Elastic constant C12 and shear modulus of crystals of four elements, a worked exercise

The table below lists the elastic constant C12 and shear modulus of 7 crystals of four elements, all calculated with MACE-MPA-0 in MACE 0.3.16.

\begin{tabular}{lrrr}
\hline
crystal & structure & C12 (GPa) & shear modulus (GPa) \\
\hline
ScCu2PS2 & I4/mmm & 49 & 18.5 \\
SnPb4Te3S2 & R-3m & 25 & 21.2 \\
Al2Ga3Bi2P3 & R3m & 36 & 21.6 \\
LiMg2Sc3In2 & P-4m2 & 0 & 31.8 \\
HfGaNi2As & I4mm & 134 & 39.6 \\
Fe2Co4SiSb & R-3m & 153 & 64.2 \\
Hf2SiGeO8 & I-4 & 168 & 96.5 \\
\hline
\end{tabular}

As a general tendency, where the elastic constant C12 is higher, the shear modulus is higher too. Compare ScCu2PS2 with LiMg2Sc3In2: ScCu2PS2 has the higher elastic constant C12, 49 GPa as against 0 GPa, and yet its shear modulus (18.5 GPa) is lower than that of LiMg2Sc3In2 (31.8 GPa).